Calculated volume per atom, electronic permittivity and band gap for crystals of three elements

The table lists volume per atom, electronic permittivity and band gap for 15 crystals of three elements. All values were calculated at the r2SCAN level with the unnamed plane-wave code.

| crystal | structure | volume per atom (Å³) | electronic relative permittivity | band gap (eV) |
|---|---|---|---|---|
| KIn2Cl3 | Immm | 32.1 | 4.0 | 2.5 |
| NbGaCl6 | R-3 | 27.5 | 5.1 | 1.4 |
| Mg4Se3S | P-6m2 | 23.7 | 4.5 | 2.9 |
| Ba2Ag2O3 | C2/m | 22.7 | 4.2 | 2.1 |
| Zn4TeS3 | P-43m | 21.7 | 6.1 | 1.7 |
| Cs2PtF6 | Fm-3m | 20.5 | 2.2 | 3.3 |
| Be2TeSe | P-4m2 | 19.9 | 6.3 | 2.3 |
| Mg3SeS2 | Cmcm | 18.6 | 5.2 | 3.7 |
| AlCuS2 | R-3m | 18.5 | 6.3 | 1.8 |
| CaSnO3 | R-3 | 13.4 | 3.6 | 3.8 |
| AgBF4 | Cmcm | 13.4 | 2.1 | 3.7 |
| VCoSi | half-Heusler | 13.0 | 24.5 | 0.8 |
| ZrTiO4 | Pmma | 12.9 | 5.0 | 2.4 |
| Sr2SiO4 | I4/mmm | 12.0 | 3.5 | 4.7 |
| AlAgO2 | P6_3/mmc | 11.0 | 5.3 | 1.9 |

The electronic permittivity ranges from 2.1 for AgBF4 to 24.5 for VCoSi. A higher electronic permittivity mostly goes with a smaller band gap here. Be2TeSe and NbGaCl6 go against this tendency. Be2TeSe has the higher electronic permittivity (6.3 against 5.1), but its band gap is larger (2.3 eV against 1.4 eV).